This table holds calculated formation energy, mean nearest-neighbour distance and density for 8 crystals of space group Pnnm. The calculations used PET-MAD-S 1.6 and were run in UPET.

```
crystal  formation energy (eV/atom)  mean nearest-neighbour distance (Å)  density (g/cm³)
PtGe2                       −0.3281                                 2.51             10.6
In2B                         0.5460                                 2.46              6.9
SnC                          0.8175                                 1.86              6.7
RuP2                        −0.6897                                 2.27              6.2
CaI2                        −1.9928                                 3.13              3.9
SiN                         −0.9738                                 1.74              2.8
CaF2                        −4.1803                                 2.25              2.7
CaCl2                       −2.7437                                 2.75              2.2
```

In this table, the mean nearest-neighbour distance and the formation energy show no clear relation. The mean nearest-neighbour distance is largest for CaI2 (3.13 Å) and smallest for SiN (1.74 Å). For RuP2 the formation energy is −0.6897 eV/atom and for CaF2 it is −4.1803 eV/atom, a clear difference, even though their mean nearest-neighbour distance values, 2.27 Å and 2.25 Å, are nearly the same.